# Crystals that contain iron and their density of states near the Fermi level, degree of spin polarisation near the Fermi level and maximum atomic spin moment

The table lists 9 crystals that contain iron. For each one it gives the density of states near the Fermi level, degree of spin polarisation near the Fermi level and maximum atomic spin moment. All values were calculated with PBE in SIESTA 5.4.2. Before these calculations, the structures were relaxed with a different method, PBEsol.

```json
[
  {"crystal": "MnAl2FePt4 (R-3m)", "DOS within 0.2 eV of the Fermi level (states/eV per atom)": 0.678, "degree of spin polarisation (%)": 40.39, "max. spin moment of an atom (μB)": 3.738},
  {"crystal": "Fe2Ni5Pt (P4/mmm)", "DOS within 0.2 eV of the Fermi level (states/eV per atom)": 0.740, "degree of spin polarisation (%)": 60.19, "max. spin moment of an atom (μB)": 3.026},
  {"crystal": "Fe3CoNiPd (P4mm)", "DOS within 0.2 eV of the Fermi level (states/eV per atom)": 0.944, "degree of spin polarisation (%)": 68.43, "max. spin moment of an atom (μB)": 2.817},
  {"crystal": "LaFe2SbO6 (R32)", "DOS within 0.2 eV of the Fermi level (states/eV per atom)": 0.520, "degree of spin polarisation (%)": 58.11, "max. spin moment of an atom (μB)": 2.774},
  {"crystal": "Fe2CoIr (Cmmm)", "DOS within 0.2 eV of the Fermi level (states/eV per atom)": 0.832, "degree of spin polarisation (%)": 20.86, "max. spin moment of an atom (μB)": 2.735},
  {"crystal": "LaFeO3 (Imma)", "DOS within 0.2 eV of the Fermi level (states/eV per atom)": 0.508, "degree of spin polarisation (%)": 55.95, "max. spin moment of an atom (μB)": 2.708},
  {"crystal": "Fe3Ni2 (P4/mmm)", "DOS within 0.2 eV of the Fermi level (states/eV per atom)": 0.640, "degree of spin polarisation (%)": 26.58, "max. spin moment of an atom (μB)": 2.541},
  {"crystal": "FeCoB2 (I-4m2)", "DOS within 0.2 eV of the Fermi level (states/eV per atom)": 0.518, "degree of spin polarisation (%)": 46.68, "max. spin moment of an atom (μB)": 1.609},
  {"crystal": "Fe3NiB4 (Imm2)", "DOS within 0.2 eV of the Fermi level (states/eV per atom)": 0.494, "degree of spin polarisation (%)": 57.82, "max. spin moment of an atom (μB)": 1.463}
]
```

Compare the density of states near the Fermi level and maximum atomic spin moment columns. Mostly, where the density of states near the Fermi level is higher, the maximum atomic spin moment is larger too. Not all crystals follow it. Fe3CoNiPd has a higher density of states near the Fermi level than MnAl2FePt4, 0.944 states/eV per atom versus 0.678 states/eV per atom. Its maximum atomic spin moment, however, is smaller: 2.817 μB versus 3.738 μB.